For 14 point defects in crystals that contain gallium, the table shows outward shift of the neighbours and defect formation energy. These are results of SevenNet-0 calculations run in SevenNet.

```
crystal    crystal structure                                                                                         defect  mean outward shift of neighbours (Å)  defect formation energy (eV)
Al3Ga2Sb5                R3m                                              Sb-on-Ga antisite (site 1 of 2), cell of 30 atoms                                  0.21                           0.9
GaInSbP                 P3m1                   P-on-In antisite, −2.4% biaxial strain in the (0001) plane, cell of 36 atoms                                 -0.21                           0.9
Al2GaInO6                 R3                                                      O vacancy (3-fold site), cell of 39 atoms                                  0.01                           5.0
Ga3AlAs4                Amm2                                                            As-on-Al antisite, cell of 32 atoms                                  0.06                           1.7
GaN                 wurtzite                                                                   Ga vacancy, cell of 35 atoms                                  0.15                           7.2
GaInP2                Pmn2_1  P vacancy (next to 1 Ga and 3 In), −2.25% biaxial strain in the (001) plane, cell of 31 atoms                                 -0.40                           1.4
AlGa3O6                   R3                                                     Ga vacancy (site 3 of 3), cell of 39 atoms                                  0.16                           8.5
GaB5PN5                 P3m1                                                      B vacancy (site 1 of 5), cell of 47 atoms                                  0.06                          -0.2
Ga5SbAs4                 R3m                                                     As vacancy (site 4 of 4), cell of 29 atoms                                 -0.26                           2.6
GaIn4As5                 R3m                                                     As vacancy (site 5 of 5), cell of 29 atoms                                 -0.41                           1.5
Ga2In3As5                R3m                                              Ga-on-In antisite (site 2 of 3), cell of 30 atoms                                 -0.13                          -0.2
AlGa4InN6               P3m1                                              In-on-Ga antisite (site 3 of 4), cell of 36 atoms                                  0.16                           1.4
VGaC2                    R3m                                                             V-on-Ga antisite, cell of 28 atoms                                 -0.15                          -1.6
GaInSb2                  R3m                                    Ga-on-Sb antisite (next to 1 Ga and 3 In), cell of 28 atoms                                 -0.14                           0.7
```

There is no clear relation between the defect formation energy and the outward shift of the neighbours in this table. The smallest outward shift of the neighbours is that of the As vacancy in GaIn4As5, -0.41 Å. The largest is that of the Sb-on-Ga antisite in Al3Ga2Sb5, 0.21 Å. The 5 crystals that contain aluminium have a mean outward shift of the neighbours of 0.12 Å. The others average -0.17 Å.

Each defect is neutral, and its energy assumes that atoms come from or go to the pure elements.